### Fermi velocity, volume per atom and density of crystals of three elements

This table holds calculated Fermi velocity, volume per atom and density for 6 crystals of three elements. The calculations used LDA and were run in VASP 6.6.1.

| crystal | mean Fermi velocity (×10⁵ m/s) | volume per atom (Å³) | density (g/cm³) |
|---|---|---|---|
| NaTiS2 (R-3m) | 3.3 | 16.894 | 3.317 |
| AlNi2Au (F-43m) | 5.6 | 12.494 | 11.342 |
| Hg2AsCl (R3m) | 3.8 | 28.541 | 7.441 |
| TaAlRu2 (P4/mmm) | 5.1 | 14.156 | 12.025 |
| Au2ICl (R-3m) | 4.6 | 22.083 | 10.457 |
| InNi2Au (F-43m) | 5.8 | 14.060 | 12.672 |

For InNi2Au the density is 12.672 g/cm³, the highest value here. For NaTiS2 it is 3.317 g/cm³, the lowest value. In most cases, the crystal with the higher density also has the higher Fermi velocity. An exception: TaAlRu2 has a higher density than AlNi2Au (12.025 g/cm³ against 11.342 g/cm³), yet its Fermi velocity of 5.1 ×10⁵ m/s is lower than the 5.6 ×10⁵ m/s of AlNi2Au. The 3 crystals that contain gold have a mean density of 11.490 g/cm³. The others have a mean of 7.594 g/cm³.